### Computed density and shortest interatomic distance for a set of crystals of two elements

The entries of the following table give the density and shortest interatomic distance of 9 crystals of two elements, as computed with PBEsol in the unnamed code. The mean atomic mass listed in the table is obtained from the formula, not from the calculations.

\begin{tabular}{lrrrr}
\hline
crystal & structure & mean atomic mass (u) & density (g/cm³) & shortest distance (Å) \\
\hline
LuBi & rock salt & 192 & 11.1 & 3.07 \\
TaSe3 & P2\_1/m & 104 & 8.1 & 2.58 \\
HfO2 & Pnma & 70 & 11.9 & 2.12 \\
Cu2Se & antifluorite & 69 & 7.3 & 2.48 \\
FeCo & CsCl type & 57 & 8.7 & 2.42 \\
SiGe & CsCl type & 50 & 5.1 & 2.77 \\
Fe2B & I4/mcm & 41 & 7.9 & 2.08 \\
VO2 & rutile & 28 & 4.8 & 1.90 \\
TiO2 & anatase & 27 & 3.9 & 1.93 \\
\hline
\end{tabular}

On the whole, the mean atomic mass follows the density, with crystals of higher density mostly showing a higher mean atomic mass. A counterexample is provided by HfO2, whose density of 11.9 g/cm³ is higher than the 11.1 g/cm³ of LuBi, while its mean atomic mass of 70 u is lower than that of LuBi, which is 192 u. The lower density of LuBi compared with HfO2 comes from the larger room its atoms take up, with a volume per atom of 28.8 Å³ against 9.8 Å³. This outweighs the higher mean atomic mass of LuBi, since density is mean atomic mass divided by volume per atom.